## Films with (11-20) faces: band gap and ionisation energy

For 9 films with (11-20) faces, the table gives the band gap and ionisation energy as calculated with revPBE in SIESTA. Before these calculations, we relax the crystal structures with PBEsol.

| crystal | crystal structure | film | band gap (eV) | ionisation energy (eV) |
|---|---|---|---|---|
| ZrZnO3(11-20) | R3c | 10.6 Å | 3.390 | 6.36 |
| Cd3TeSeS(11-20) | P3m1 | 6.5 Å | 1.851 | 5.44 |
| ZnHgTeSe(11-20) | R3m | 4.3 Å | 2.040 | 5.31 |
| CdHgTeS(11-20) | R3m | 6.6 Å | 1.554 | 5.19 |
| LuYO3(11-20) | P3m1 | 3.6 Å | 3.196 | 4.28 |
| InCuO2(11-20) | R-3m | 9.9 Å | 0.349 | 4.27 |
| CaFeSO(11-20) | P6_3mc | 7.5 Å | 0.203 | 3.18 |
| ZrSiC2(11-20) | P6_3mc | 6.6 Å | 0.709 | 3.12 |
| Rb4PdPtC4(11-20) | P-3m1 | 10.7 Å | 1.224 | 1.64 |

The band gap and the ionisation energy mostly go up together in this table. The tendency fails for LuYO3(11-20) against Cd3TeSeS(11-20): the band gap of LuYO3(11-20) is larger (3.196 eV versus 1.851 eV), and still its ionisation energy is lower (4.28 eV versus 5.44 eV). Of all entries, ZrZnO3(11-20) shows the largest band gap (3.390 eV), while CaFeSO(11-20) shows the smallest band gap (0.203 eV).